Crystals of space group Pca2_1: lattice parameter b, formation energy and lattice parameter a

This table gives calculated values of the lattice parameter b, formation energy and lattice parameter a for 6 crystals of space group Pca2_1. All calculations were carried out with MACE-MPA-0+D3(BJ) in MACE.

| crystal | b (Å) | formation energy (eV/atom) | a (Å) |
|---|---|---|---|
| HfO2 | 5.029 | -3.79 | 5.2185 |
| ZrO2 | 5.109 | -3.58 | 5.3038 |
| NaGeNO | 7.367 | -1.21 | 5.5825 |
| HfS2 | 6.041 | -1.58 | 6.3041 |
| ZrS2 | 6.061 | -1.57 | 6.3601 |
| HfSe2 | 6.361 | -1.19 | 6.6077 |

On the whole, the lattice parameter a is larger where the formation energy is higher. Compare NaGeNO with HfS2: NaGeNO has the higher formation energy (-1.21 eV/atom against -1.58 eV/atom) but the smaller lattice parameter a (5.5825 Å against 6.3041 Å). The series HfO2 5.2185 Å, HfS2 6.3041 Å, HfSe2 6.6077 Å differs in one element only, taken successively down its group. Along it, the lattice parameter a rises each time. The largest lattice parameter a here is that of HfSe2, 6.6077 Å, and the smallest is found for HfO2, 5.2185 Å. Averaged over the 3 crystals that contain oxygen, the lattice parameter a is 5.3683 Å. The remaining crystals average 6.4240 Å.